**Calculated electron affinity, ionisation energy and band gap of films that contain zinc**

This table gives electron affinity, ionisation energy and band gap for 12 films that contain zinc. They were computed in GPAW 26.7.0 at the PBE0@PBE level. The crystal structures were relaxed beforehand with PBE.

\begin{tabular}{lrrrrr}
\hline
crystal & crystal structure & film & electron affinity (eV) & ionisation energy (eV) & band gap (eV) \\
\hline
MgZnF4(100) & Cmmm & 10.1 Å & 3.800 & 11.1 & 7.283 \\
ZnS(10-10) & wurtzite & 6.7 Å & 3.039 & 7.2 & 4.207 \\
MgZnSeS(11-20) & P3m1 & 12.1 Å & 3.077 & 7.1 & 4.047 \\
MgZnSe2(10-10) & P6\_3mc & 3.6 Å & 2.862 & 7.1 & 4.206 \\
MgZn3Se2S2(11-20) & P3m1 & 10.0 Å & 3.080 & 7.0 & 3.878 \\
Mg2ZnO3(010) & Immm & 4.3 Å & 2.187 & 6.8 & 4.659 \\
Zn2CdSe3(010) & Imm2 & 18.7 Å & 4.021 & 6.7 & 2.693 \\
ZnCd2Te2S(010) & Cm & 4.4 Å & 2.883 & 6.5 & 3.663 \\
Zn3TeSeS(11-20) & P3m1 & 8.2 Å & 3.171 & 6.5 & 3.332 \\
MgZnCdTe3(11-20) & P3m1 & 4.5 Å & 2.738 & 6.5 & 3.763 \\
ZnCdTe2(11-20) & R3m & 4.5 Å & 2.753 & 6.3 & 3.552 \\
ZnTe(110) & zinc blende & 10.9 Å & 2.970 & 6.1 & 3.132 \\
\hline
\end{tabular}

At 7.283 eV, the band gap of MgZnF4(100) is the largest in the table. The smallest is that of Zn2CdSe3(010), at 2.693 eV. A higher ionisation energy is, as a rule, accompanied by a larger band gap. Zn2CdSe3(010) and ZnCdTe2(11-20) go against this tendency. The ionisation energy of Zn2CdSe3(010) is higher (6.7 eV against 6.3 eV), yet its band gap is smaller: 2.693 eV against 3.552 eV.